This page collects 14 crystals of two elements together with their formation energy, density and volume per atom, which we calculated with PET-OMAD-S using UPET 0.3.1. Note on the columns: the mean atomic mass follows from the formula alone and does not depend on the calculations.

```
crystal,structure,mean atomic mass (u),formation energy (eV/atom),density (g/cm³),volume per atom (Å³)
GaSi,zinc blende,49,0.3225,3.747,21.7
Si5Ge3,P1,45,0.1249,3.934,18.9
Al2Se3,P6_1,58,-0.8073,3.991,24.2
Al5In2,C2/m,52,0.0942,4.486,19.3
Cu2S,P4_32_12,53,-0.1639,6.245,14.1
AgSe,Cccm,93,0.0256,6.342,24.5
InAg,R-3m,111,-0.0006,9.301,19.9
Cd7Pt3,Im-3m,137,-0.1856,11.062,20.6
PdPb2,I4/mcm,174,-0.2069,12.559,23.0
Ag3Pt,P6_3/mmc,130,0.0358,13.352,16.1
HfTa3,P-6m2,180,0.2482,15.937,18.8
CuPt,R-3m,129,-0.1557,16.051,13.4
TaRe,P4/nmm,184,-0.1547,19.062,16.0
Pt3Rh,Cmmm,172,-0.0128,19.542,14.6
```

Looking at the density, the values span from 3.747 g/cm³ for GaSi to 19.542 g/cm³ for Pt3Rh. Sorting the table by mean atomic mass shows the density mostly rising with it, so crystals with a higher mean atomic mass usually have a higher density. One exception to this is PdPb2, which has a higher mean atomic mass than CuPt (174 u against 129 u), yet its density of 12.559 g/cm³ is lower than the 16.051 g/cm³ of CuPt. Because density is the mean atomic mass over the volume per atom, the roomier packing of PdPb2 (23.0 Å³ per atom, against 13.4 Å³ for CuPt) accounts for its lower density, even though its atoms are heavier. PdPb2 and Pt3Rh have nearly the same mean atomic mass, 174 u and 172 u, yet their density differs clearly, at 12.559 g/cm³ and 19.542 g/cm³.